**Calculated formation energy, elastic constant C44 and elastic constant C33 of crystals of four elements**

8 crystals of four elements listed. Their formation energy, elastic constant C44 and elastic constant C33 were calculated with PET-MAD-S 1.6+D3(BJ), run in UPET 0.3.1. Whether each of these crystals can be made is open. These calculations don't answer it, and some crystals exist only on paper.

| crystal | structure | formation energy (eV/atom) | C44 (GPa) | C33 (GPa) |
|---|---|---|---|---|
| YSc2Al2N5 | R3m | -1.81 | 156.07 | 485.6 |
| Zn2Cd2SeS3 | R3m | -0.88 | 17.37 | 116.5 |
| ScBiTe2Se | R3m | -0.97 | 23.80 | 55.5 |
| AlGa3In3P7 | R3m | -0.44 | 34.88 | 151.1 |
| AlGaSbAs | R3m | -0.36 | 30.03 | 124.2 |
| Ga2In2Se3S | P3m1 | -0.67 | 10.70 | 43.1 |
| AlBiTeSe2 | R3m | -0.51 | 5.63 | 30.2 |
| CdAg2SiTe4 | I-42m | -0.19 | 21.16 | 60.4 |

CdAg2SiTe4 has the highest formation energy in the table, -0.19 eV/atom. YSc2Al2N5 has the lowest, -1.81 eV/atom. Sorting by formation energy says little about elastic constant C44 here.